# Computed distance to the site's neighbours and gap between filled and empty levels across point defects in crystals that contain germanium

Collected below are 15 point defects in crystals that contain germanium and their distance to the site's neighbours and gap between filled and empty levels, each value the result of an HSE06 calculation in the unnamed code.

```json
[
  {"crystal": "Ag2HgGeTe3S", "crystal structure": "Cm", "defect": "Cl-doped, cell of 32 atoms", "mean distance to neighbours (Å)": 2.91, "gap between filled and empty levels (eV)": 0.000},
  {"crystal": "CdAg2GeTe4", "crystal structure": "I-42m", "defect": "Sb-doped, cell of 32 atoms", "mean distance to neighbours (Å)": 2.85, "gap between filled and empty levels (eV)": 0.000},
  {"crystal": "CuAgHgGeTe4", "crystal structure": "I-4", "defect": "Sb-doped, cell of 32 atoms", "mean distance to neighbours (Å)": 2.84, "gap between filled and empty levels (eV)": 0.000},
  {"crystal": "Na2Ge3P3", "crystal structure": "C2/m", "defect": "Te-doped, cell of 48 atoms", "mean distance to neighbours (Å)": 2.70, "gap between filled and empty levels (eV)": 0.000},
  {"crystal": "ZnGeSb2", "crystal structure": "I-42d", "defect": "Sn-doped, cell of 32 atoms", "mean distance to neighbours (Å)": 2.64, "gap between filled and empty levels (eV)": 0.000},
  {"crystal": "Al6Ge5", "crystal structure": "R-3c", "defect": "Ga-doped, cell of 66 atoms", "mean distance to neighbours (Å)": 2.59, "gap between filled and empty levels (eV)": 0.000},
  {"crystal": "MgGeP2", "crystal structure": "I-42d", "defect": "12.5% Pb", "mean distance to neighbours (Å)": 2.57, "gap between filled and empty levels (eV)": 1.964},
  {"crystal": "CdGeP2", "crystal structure": "I-42d", "defect": "Ti-doped, cell of 32 atoms", "mean distance to neighbours (Å)": 2.50, "gap between filled and empty levels (eV)": 1.375},
  {"crystal": "Ga4GeO8", "crystal structure": "C2/m", "defect": "S-doped, cell of 39 atoms", "mean distance to neighbours (Å)": 2.28, "gap between filled and empty levels (eV)": 3.777},
  {"crystal": "GeSe2", "crystal structure": "I-42d", "defect": "S-doped, cell of 48 atoms", "mean distance to neighbours (Å)": 2.24, "gap between filled and empty levels (eV)": 2.671},
  {"crystal": "ZnGeO3", "crystal structure": "R3c", "defect": "S-doped, cell of 40 atoms", "mean distance to neighbours (Å)": 2.19, "gap between filled and empty levels (eV)": 2.738},
  {"crystal": "CaTiGeO5", "crystal structure": "C2/c", "defect": "S-doped, cell of 32 atoms", "mean distance to neighbours (Å)": 2.11, "gap between filled and empty levels (eV)": 4.218},
  {"crystal": "Mg2GeO4", "crystal structure": "spinel", "defect": "S-doped, cell of 56 atoms", "mean distance to neighbours (Å)": 2.10, "gap between filled and empty levels (eV)": 3.855},
  {"crystal": "GeO2", "crystal structure": "rutile", "defect": "12.5% Se", "mean distance to neighbours (Å)": 1.99, "gap between filled and empty levels (eV)": 2.851},
  {"crystal": "In2Ge2O7", "crystal structure": "C2/m", "defect": "10% Si", "mean distance to neighbours (Å)": 1.63, "gap between filled and empty levels (eV)": 3.967}
]
```

As a rule, the gap between filled and empty levels falls as the distance to the site's neighbours rises in this table. Not every pair fits. With a distance to the site's neighbours of 2.28 Å, S-doped Ga4GeO8 is ahead of S-doped ZnGeO3 at 2.19 Å, but its gap between filled and empty levels of 3.777 eV is larger than the 2.738 eV of S-doped ZnGeO3. The comparison of S-doped CaTiGeO5 with GeO2 with 12.5% Se runs against the trend as well. Although S-doped CaTiGeO5 has the larger distance to the site's neighbours (2.11 Å versus 1.99 Å), the gap between filled and empty levels of S-doped CaTiGeO5, at 4.218 eV, is larger than the 2.851 eV found for GeO2 with 12.5% Se.